**Calculated lattice parameter a and density of crystals with the cubic perovskite structure**

For 12 crystals with the cubic perovskite structure, the table gives lattice parameter a and density. The values come from MACE-MPA-0 calculations run in MACE 0.3.16. The column of mean atomic mass is taken from the formulas alone.

| crystal | a (Å) | mean atomic mass (u) | density (g/cm³) |
|---|---|---|---|
| MgNbO3 | 4.013 | 33 | 4.2 |
| LaTiO3 | 3.958 | 47 | 6.3 |
| LaFeO3 | 3.952 | 49 | 6.5 |
| EuTiO3 | 3.942 | 50 | 6.7 |
| LaGaO3 | 3.912 | 51 | 7.1 |
| EuNbO3 | 4.082 | 59 | 7.1 |
| CaPbO3 | 4.240 | 59 | 6.4 |
| PbTiO3 | 3.975 | 61 | 8.0 |
| PbZrO3 | 4.207 | 69 | 7.7 |
| CsCdCl3 | 5.344 | 70 | 3.8 |
| KSnI3 | 6.248 | 108 | 3.7 |
| CsPbI3 | 6.410 | 144 | 4.5 |

On the whole, mean atomic mass follows lattice parameter a: where the lattice parameter a is larger, the mean atomic mass tends to be higher. Compare MgNbO3 with LaGaO3. MgNbO3 has the larger lattice parameter a, 4.013 Å against 3.912 Å, and still its mean atomic mass of 33 u is lower than the 51 u of LaGaO3.

Likewise, LaTiO3 has a larger lattice parameter a than EuTiO3, 3.958 Å compared with 3.942 Å, while its mean atomic mass is lower, with 47 u for LaTiO3 and 50 u for EuTiO3. For the 9 entries that contain oxygen, the mean lattice parameter a comes to 4.031 Å, while the rest come to 6.001 Å. CsPbI3 and LaGaO3 mark the two ends of the range in lattice parameter a, with 6.410 Å and 3.912 Å.